## Work function and density of states near the Fermi level for a set of sheets that contain selenium

This table holds calculated work function and density of states near the Fermi level for 9 sheets that contain selenium. The calculations used r2SCAN+rVV10 and were run in VASP 6.6.1. Relaxation of the structures was done earlier with PBE+D3(BJ), not with the method used here.

```json
[
  {"crystal": "ZrSnSe2S2", "form": "2 layers", "work function (eV)": 6.1, "DOS within 0.2 eV of the Fermi level (states/eV per atom)": 0.10},
  {"crystal": "Zr2Sn2Se7S", "form": "2 layers", "work function (eV)": 6.1, "DOS within 0.2 eV of the Fermi level (states/eV per atom)": 0.13},
  {"crystal": "TiSnSe2S2", "form": "single layer", "work function (eV)": 6.1, "DOS within 0.2 eV of the Fermi level (states/eV per atom)": 0.17},
  {"crystal": "ZrSnSe4", "form": "2 layers", "work function (eV)": 6.1, "DOS within 0.2 eV of the Fermi level (states/eV per atom)": 0.18},
  {"crystal": "TiSeS", "form": "4 layers", "work function (eV)": 5.6, "DOS within 0.2 eV of the Fermi level (states/eV per atom)": 0.20},
  {"crystal": "HfTiTe2Se2", "form": "2 layers", "work function (eV)": 5.1, "DOS within 0.2 eV of the Fermi level (states/eV per atom)": 0.23},
  {"crystal": "TiSe2", "form": "single layer", "work function (eV)": 5.4, "DOS within 0.2 eV of the Fermi level (states/eV per atom)": 0.25},
  {"crystal": "CuSe", "form": "3 layers", "work function (eV)": 5.1, "DOS within 0.2 eV of the Fermi level (states/eV per atom)": 0.41},
  {"crystal": "TaSe2", "form": "2 layers", "work function (eV)": 5.6, "DOS within 0.2 eV of the Fermi level (states/eV per atom)": 0.77}
]
```

A higher density of states near the Fermi level tends to go with a smaller work function. This is a tendency, not a strict rule. The tendency does not hold for TaSe2 and HfTiTe2Se2. Here TaSe2 has the higher density of states near the Fermi level, 0.77 states/eV per atom against 0.23 states/eV per atom, but a larger work function, 5.6 eV against 5.1 eV. The mean density of states near the Fermi level is 0.15 states/eV per atom for crystals that contain tin, of which there are 4. For the rest it is 0.37 states/eV per atom. The highest density of states near the Fermi level is found for TaSe2, with 0.77 states/eV per atom. The lowest is found for ZrSnSe2S2, with 0.10 states/eV per atom.